Table: shear modulus and lattice parameter c for crystals of space group Fmmm

In this table you will find 8 crystals of space group Fmmm. I computed their shear modulus and lattice parameter c with PBE, running VASP. The mean atomic mass in the table is not a result of the calculations. It follows directly from the formula.

| crystal | mean atomic mass (u) | shear modulus (GPa) | c (Å) |
|---|---|---|---|
| NbW2 | 154 | 110 | 13.700 |
| Ta2Mo | 153 | 69 | 13.587 |
| TaW2 | 183 | 110 | 13.631 |
| TiW2 | 139 | 86 | 13.506 |
| W2MoSi6 | 70 | 187 | 13.686 |
| WMo2 | 125 | 127 | 13.444 |
| TaMo2 | 124 | 99 | 13.463 |
| NbMo2 | 95 | 97 | 13.535 |

If we sort the table by shear modulus, Ta2Mo comes at one end with 69 GPa and W2MoSi6 at the other with 187 GPa. A plot of shear modulus against mean atomic mass for these crystals would show no clear trend. Splitting the table into the 5 crystals that contain tungsten and the rest, I find mean values of shear modulus of 124 GPa and 88 GPa.